Using VASP, the net spin moment per atom and layer spacing were calculated at the rev-vdW-DF2 level for 13 sheets that contain oxygen, and the values are summarised in the following table.

```
crystal,form,net moment per atom (μB),layer spacing (Å)
TiNiBr2O2,2 layers,0.334,8.217
Cr3InCl4O4,2 layers,0.750,7.918
CrAlCl2O2,2 layers,0.500,7.798
VCrCl2O2,3 layers,0.833,7.782
Cr3AlCl4O4,2 layers,0.750,7.771
NiSnCl2O2,2 layers,0.337,7.700
NiPO3,2 layers,0.400,5.177
CuSn3O4,2 layers,0.061,4.829
FeH2O2,2 layers,0.804,4.686
MnH2O2,3 layers,1.000,4.646
CoH2O2,2 layers,0.600,4.636
CoO2,"turned 180°, O over O",0.285,4.569
NiH2O2,3 layers,0.400,4.487
```

We find no evident correlation between the net spin moment per atom and the layer spacing across these crystals. MnH2O2 shows the largest net spin moment per atom (1.000 μB) and CuSn3O4 the smallest (0.061 μB).